### Computed refractive index and bulk modulus for a set of crystals that contain germanium

Listed below are 9 crystals that contain germanium, each with its refractive index and bulk modulus as calculated with PBE in the unnamed code.

```
crystal	structure	long-wavelength refractive index	bulk modulus (GPa)
GeSnF4	C222_1	1.73	7.80
Ge3SnF8	C2	1.70	7.28
Cs4TiGeCl12	R-3m	1.68	8.66
K4GeCS6	P-62m	1.84	17.94
HfSi4GeN8	Pm	2.23	192.57
HfGeO4	Cmmm	2.19	205.24
Si3Ge3N8	R-3m	2.48	254.84
Si4GeSnN8	Pm	2.18	192.21
K2Li2GeSe4	Fddd	2.31	23.34
```

As a rule, the refractive index tends to be higher where the bulk modulus is higher. Against this tendency, HfGeO4 has a higher bulk modulus than K2Li2GeSe4 (205.24 GPa against 23.34 GPa) but a lower refractive index (2.19 against 2.31).